# Calculated minimum direct gaps of crystals of space group Pm

For 15 crystals of space group Pm, the minimum direct gaps given below were obtained from PBEsol calculations performed with Quantum ESPRESSO. Unlike the other columns, the mean atomic mass is determined by the formula alone and is not a result of the calculations.

```
crystal,mean atomic mass (u),minimum direct gap (eV)
Sc4Al3GaN8,27.66,0.615
Rb2S3N2O3,34.31,1.250
Al2In2AsP3,56.43,1.010
Al3BAs2P2,37.94,0.482
Al2GaN3,27.62,3.106
Mg2Sc2AlGaO8,25.94,3.701
SiGeSnN4,39.35,1.719
Na2TaNbO6,41.58,2.402
Mg2ZnCdS4,44.33,1.983
NaLiHf4Bi2O12,67.69,3.609
Ba3CdF8,56.37,4.782
Sc2GaN3,33.61,2.688
MgHgSe2,95.71,0.402
YAlN2,35.98,0.950
ZnBe3SeO3,27.42,0.330
```

A comparison of the minimum direct gap with the mean atomic mass reveals no clear trend for the crystals listed. The minimum direct gap ranges from 0.330 eV for ZnBe3SeO3 to 4.782 eV for Ba3CdF8.